# Crystals of space group Fmmm: calculated density, shear modulus, Poisson's ratio and Debye temperature

We compute the density, shear modulus, Poisson's ratio and Debye temperature of 16 crystals of space group Fmmm with PBEsol, using the unnamed plane-wave code, and collect the results in the table below.

\begin{tabular}{lrrrr}
\hline
crystal & density (g/cm³) & shear modulus (GPa) & Poisson's ratio & elastic Debye temperature (K) \\
\hline
W2MoSi6 & 8.75 & 197.55 & 0.1642 & 656.25 \\
VW2Si6 & 8.26 & 173.55 & 0.1836 & 637.71 \\
NbW2Si6 & 8.47 & 170.80 & 0.1859 & 615.81 \\
Ca2LiMg2B3N6 & 2.68 & 41.48 & 0.3161 & 586.75 \\
TaW2Si6 & 9.67 & 173.56 & 0.1854 & 581.31 \\
Ti3TaMn4 & 8.68 & 90.99 & 0.3141 & 458.53 \\
TaNbSi & 10.51 & 111.89 & 0.2786 & 430.36 \\
HfTaSi & 12.77 & 123.00 & 0.2281 & 399.56 \\
Al2Ni3Pt3 & 13.18 & 100.14 & 0.3061 & 391.77 \\
AlW2 & 14.24 & 108.40 & 0.2989 & 369.22 \\
Nb2F & 7.30 & 55.35 & 0.3418 & 369.06 \\
Cr2Pd3Pt3 & 14.72 & 103.15 & 0.3060 & 363.62 \\
TaW6 & 19.14 & 142.38 & 0.2985 & 360.52 \\
Nb3W2 & 12.88 & 79.38 & 0.3451 & 325.08 \\
In3Ru2Pb & 9.81 & 54.67 & 0.2838 & 282.79 \\
Cs2AgAuO2 & 6.37 & 9.45 & 0.3348 & 136.99 \\
\hline
\end{tabular}

With 197.55 GPa, W2MoSi6 reaches the highest shear modulus of the set. Cs2AgAuO2 marks the other end with 9.45 GPa. The shear modulus and the Poisson's ratio run in opposite directions: where the shear modulus is higher, the Poisson's ratio is usually lower. One exception is Al2Ni3Pt3: its shear modulus is higher than that of In3Ru2Pb (100.14 GPa against 54.67 GPa), yet its Poisson's ratio is higher (0.3061 against 0.2838). For the 6 entries that contain silicon, the average shear modulus comes to 158.39 GPa, while the remaining entries average 78.54 GPa.